**Crystals of space group C2 that contain arsenic, band gap, density and mean nearest-neighbour distance from calculation**

We report calculated band gap, density and mean nearest-neighbour distance for 10 crystals of space group C2 that contain arsenic. Calculations used PBEsol in Quantum ESPRESSO 7.5.

| crystal | band gap (eV) | density (g/cm³) | mean nearest-neighbour distance (Å) |
|---|---|---|---|
| Ga3In2As5 | 0.00 | 5.45 | 2.4918 |
| AlGa2SbAs2 | 0.49 | 4.92 | 2.4901 |
| AlGa2As2P | 1.22 | 4.39 | 2.3959 |
| In5As3N2 | 0.00 | 6.22 | 2.3112 |
| Ga5As3N2 | 0.18 | 5.79 | 2.1166 |
| Ta2AsPO10 | 3.67 | 5.61 | 1.7088 |
| Ga3As2PO12 | 3.37 | 3.98 | 1.6871 |
| Al3As2PO12 | 4.15 | 3.07 | 1.6665 |
| Ga3AsP2O12 | 3.72 | 3.77 | 1.6384 |
| Al3AsP2O12 | 4.50 | 2.82 | 1.6188 |

Crystals with a larger mean nearest-neighbour distance tend to have a smaller band gap. For AlGa2SbAs2 and In5As3N2 the trend does not hold: AlGa2SbAs2 has the larger mean nearest-neighbour distance (2.4901 Å, 2.3112 Å for In5As3N2), and its band gap of 0.49 eV is larger than the 0.00 eV of In5As3N2.

A second exception is AlGa2As2P against Ga5As3N2: the mean nearest-neighbour distance of AlGa2As2P is larger (2.3959 Å against 2.1166 Å), yet its band gap is larger (1.22 eV against 0.18 eV). Crystals that contain oxygen (5 in total) show a mean band gap of 3.88 eV, compared with 0.38 eV for the others.

Calculations with PBEsol tend to give band gaps smaller than experiment.